Below are r2SCAN+D4 values of band gap, elastic constant C12 and volume per atom for 12 crystals of three elements, all calculated with the unnamed plane-wave code.

| crystal | structure | band gap (eV) | C12 (GPa) | volume per atom (Å³) |
|---|---|---|---|---|
| ZnCdO2 | P3m1 | 0.43 | 98 | 13.78 |
| NaInS2 | R-3m | 2.32 | 40 | 20.71 |
| CsSe2O6 | Fd-3m | 0.00 | 72 | 12.98 |
| CuInS2 | P6_3/mmc | 1.28 | 38 | 22.49 |
| Al3BAs4 | P-43m | 0.85 | 60 | 20.24 |
| CaMg2Bi2 | P-3m1 | 1.10 | 26 | 29.75 |
| CaMg2As2 | P-3m1 | 1.66 | 36 | 23.06 |
| CaMg2Sb2 | P-3m1 | 1.18 | 30 | 28.12 |
| CsS2O6 | R-3m | 1.25 | 61 | 11.00 |
| LuGaO3 | R-3 | 4.54 | 173 | 11.43 |
| Al2TeSe | P-6m2 | 1.28 | 22 | 28.33 |
| Bi2Te2S | R-3m | 0.65 | 20 | 32.16 |

A larger volume per atom mostly goes with a lower elastic constant C12, though not in every case. ZnCdO2 runs against this trend: its volume per atom is larger than that of CsS2O6 (13.78 Å³ against 11.00 Å³), yet its elastic constant C12 is higher (98 GPa against 61 GPa). The 4 crystals that contain oxygen have a mean elastic constant C12 of 101 GPa, the others one of 34 GPa.